Worked example with films that contain gallium: surface energy and mean nearest-neighbour distance

The table below lists the surface energy and mean nearest-neighbour distance of 14 films that contain gallium, all calculated with SevenNet-0+D3(BJ) in SevenNet.

```
crystal             crystal structure    film  surface energy (J/m²)  mean nearest-neighbour distance (Å)
GaCuTe2(110)                    I-42d   6.4 Å                    0.5                               2.5629
AlGa3Sb2As2(11-20)               P3m1   4.2 Å                    0.6                               2.4952
Al2GaSb3(010)                    Imm2  19.6 Å                    0.7                               2.6515
Ga2InAs3(010)                    Imm2  12.2 Å                    0.7                               2.4771
Al4GaSb2P3(11-20)                 R3m   8.1 Å                    0.7                               2.4230
AlGa4As5(11-20)                   R3m   8.1 Å                    0.8                               2.4355
Ga5As3P2(11-20)                   R3m   7.9 Å                    0.9                               2.3809
Ga2AsP(11-20)                     R3m   5.8 Å                    0.9                               2.3621
ZnGaTlO4(11-20)                   R3m   5.1 Å                    1.0                               1.9605
Ga2CuAgO4(11-20)                P-6m2   6.0 Å                    1.1                               1.9031
Ga2O3(0001)                      R-3c   4.5 Å                    1.3                               1.8331
InGaZnO4(11-20)                   R3m   5.0 Å                    1.3                               1.9493
GaInO3(0001)                      R-3   9.4 Å                    1.3                               1.9975
GaAlN2(110)                    P4/mmm   4.1 Å                    1.4                               2.0326
```

Looking down the column, GaAlN2(110) has the highest surface energy in the table (1.4 J/m²), while GaCuTe2(110) has the lowest (0.5 J/m²). One trend stands out: when the surface energy is higher, the mean nearest-neighbour distance is in most cases smaller. Not every pair follows it. Compare GaAlN2(110) and Ga2CuAgO4(11-20): the surface energy of GaAlN2(110) is 1.4 J/m², that of Ga2CuAgO4(11-20) is 1.1 J/m², but for the mean nearest-neighbour distance we find 2.0326 Å for GaAlN2(110) and 1.9031 Å for Ga2CuAgO4(11-20), so the mean nearest-neighbour distance of GaAlN2(110) is larger. Likewise, comparing Al2GaSb3(010) and AlGa3Sb2As2(11-20) shows that the tendency does not always hold. The surface energy is higher for Al2GaSb3(010) (0.7 J/m²) than for AlGa3Sb2As2(11-20) (0.6 J/m²), but the mean nearest-neighbour distance is larger for Al2GaSb3(010) (2.6515 Å) than for AlGa3Sb2As2(11-20) (2.4952 Å). On average, the surface energy is 1.2 J/m² for the 5 crystals that contain oxygen and 0.8 J/m² for the remaining ones.